Table of computed mean nearest-neighbour distances for crystals of space group P2/m

Below we give the mean nearest-neighbour distances for 10 crystals of space group P2/m, as calculated with CHGNet 0.3.0 in the chgnet package. Unlike the other columns, the mean atomic mass is not a calculated result. It follows from the formula alone.

\begin{tabular}{lrr}
\hline
crystal & mean nearest-neighbour distance (Å) & mean atomic mass (u) \\
\hline
Co2NiPdO4 & 1.93 & 43 \\
Ta3VO8 & 1.98 & 60 \\
InCu7O4 & 1.90 & 52 \\
Pb8SeS7 & 2.94 & 123 \\
Co5Ni & 2.47 & 59 \\
Si3SnO8 & 1.82 & 28 \\
NiCuSe2S2 & 2.30 & 57 \\
Zr2HfTiO8 & 2.05 & 45 \\
Nb6P5C & 2.40 & 60 \\
HfTi3O8 & 1.99 & 38 \\
\hline
\end{tabular}

Pb8SeS7 has the largest mean nearest-neighbour distance in the table (2.94 Å), and Si3SnO8 has the smallest mean nearest-neighbour distance (1.82 Å). The mean atomic mass and the mean nearest-neighbour distance follow a common trend: where the mean atomic mass is higher, the mean nearest-neighbour distance is usually larger too. The trend does not hold for InCu7O4 and HfTi3O8. Although the mean atomic mass of InCu7O4 is higher (52 u against 38 u), its mean nearest-neighbour distance is smaller (1.90 Å against 1.99 Å). Ta3VO8 and NiCuSe2S2 form another exception. Ta3VO8 has the higher mean atomic mass (60 u versus 57 u), yet its mean nearest-neighbour distance is smaller (1.98 Å versus 2.30 Å). Although the mean atomic mass of Ta3VO8 (60 u) is close to that of Co5Ni (59 u), their mean nearest-neighbour distance differs clearly, at 1.98 Å and 2.47 Å.